Formation energy, density and lattice parameter c: results for crystals of space group Cmc2_1 that contain arsenic

Below are 8 crystals of space group Cmc2_1 that contain arsenic with their formation energy, density and lattice parameter c. We computed them with PET-OMAD-S, using UPET 0.3.1.

```
crystal   formation energy (eV/atom)  density (g/cm³)  c (Å)
MoAsP                        -0.4784            7.228   5.13
Ga3AsN2                      -0.3508            6.023   5.60
Al3As2N                      -0.6642            3.854   5.95
Ga3AsP2                      -0.3664            4.581   6.41
AlGa2As3                     -0.3452            4.752   6.59
Al2GaAs3                     -0.3845            4.219   6.59
Ga2InAs3                     -0.2534            5.429   6.73
In3AsP2                      -0.1980            5.062   6.90
```

The highest formation energy is found for In3AsP2 (-0.1980 eV/atom), the lowest formation energy for Al3As2N (-0.6642 eV/atom). Where the lattice parameter c is larger, the formation energy is usually higher too.

Al2GaAs3 is an exception. Its lattice parameter c is larger than that of Ga3AsN2 (6.59 Å against 5.60 Å), but its formation energy is lower (-0.3845 eV/atom against -0.3508 eV/atom). Of the crystals, 3 contain aluminium. Their mean formation energy is -0.4646 eV/atom, against -0.3294 eV/atom for the others.